Below are work function and density of states near the Fermi level of 7 films that contain gallium, all computed with PBE+D3(BJ) in VASP 6.6.1. The geometries come from an earlier relaxation with PBEsol.

```
crystal            crystal structure                     film  work function (eV)  DOS within 0.2 eV of the Fermi level (states/eV per atom)
Li2AlGa2As(11-20)               P3m1                    8.5 Å               3.840                                                      0.152
Ga2BSb2As(100)                  Imm2                    5.9 Å               4.680                                                      0.236
Ga13C2(11-20)                   R-3m                    7.6 Å               4.073                                                      0.273
Ga4In2Au3(10-10)               P-3m1                    7.7 Å               4.143                                                      0.450
Ga10Sn3C2(0001)                    –  12 Å, Sn at the surface               4.686                                                      0.478
GaSn2Bi3(001)                      –  10 Å, Ga at the surface               4.120                                                      0.484
SrGaCu2(11-20)                  R-3m                    4.2 Å               3.237                                                      0.847
```

Density of states near the Fermi level ranges from 0.152 states/eV per atom for Li2AlGa2As(11-20) to 0.847 states/eV per atom for SrGaCu2(11-20). In this table, work function and density of states near the Fermi level show no clear relation.